## Band gaps calculated for crystals of space group R-3c

The table contains 9 crystals of space group R-3c together with their band gaps, which were calculated with PBE0@PBE in GPAW. For the geometry, structures that had previously been relaxed with PBEsol were used. The mean atomic mass followed from the formula and was therefore not one of the calculated results.

```
crystal  band gap (eV)  mean atomic mass (u)
LiNO3              6.0                  13.8
MgCO3              8.0                  16.9
Al2O3              8.7                  20.4
Al2S3              4.1                  30.0
CdCO3              5.5                  34.5
LiBiO3             2.4                  52.8
In2O3              3.4                  55.5
Al2Se3             2.8                  58.2
YAlSe3             2.2                  70.6
```

Of all the crystals in the table, Al2O3 had the largest band gap (8.7 eV), and YAlSe3 had the smallest band gap (2.2 eV). When the crystals were compared, those with a larger band gap mostly had a lower mean atomic mass. The trend was broken by Al2O3 and LiNO3: although the band gap of Al2O3 (8.7 eV) was larger than that of LiNO3 (6.0 eV), its mean atomic mass (20.4 u) was higher than that of LiNO3 (13.8 u). The series Al2O3 8.7 eV, Al2S3 4.1 eV, Al2Se3 2.8 eV replaced one element by the member below it in the same group, and each replacement lowered the band gap. Averaged over the 6 crystals that contain oxygen, the band gap was 5.7 eV. For the other crystals it was 3.0 eV.